The following table gives calculated mean nearest-neighbour distance, birefringence and refractive index for 7 crystals of two elements. The calculations used PBE as implemented in VASP 6.6.1.

```
crystal              mean nearest-neighbour distance (Å)  birefringence, extraordinary less ordinary index  long-wavelength refractive index
SiC (zinc blende)                                  1.896                                             0.000                              2.65
TeO2 (P4_32_12)                                    1.912                                             0.151                              2.37
SnF2 (P4_12_12)                                    2.136                                             0.006                              1.79
Rb2S (antifluorite)                                3.393                                             0.000                              1.78
BaCl2 (fluorite)                                   3.209                                             0.000                              1.70
TlCl (zinc blende)                                 3.118                                             0.000                              1.70
NaCl (P6_3/mmc)                                    2.758                                             0.030                              1.48
```

The mean nearest-neighbour distance is largest for Rb2S, with 3.393 Å, and smallest for SiC, with 1.896 Å. In most pairs of crystals, the one whose refractive index is higher has the smaller mean nearest-neighbour distance. Take Rb2S and NaCl. The refractive index of Rb2S is higher, 1.78 against 1.48, but its mean nearest-neighbour distance, 3.393 Å, is larger than that of NaCl, 2.758 Å. A close match in refractive index between SnF2 (1.79) and Rb2S (1.78) does not extend to the mean nearest-neighbour distance, which is 2.136 Å and 3.393 Å respectively.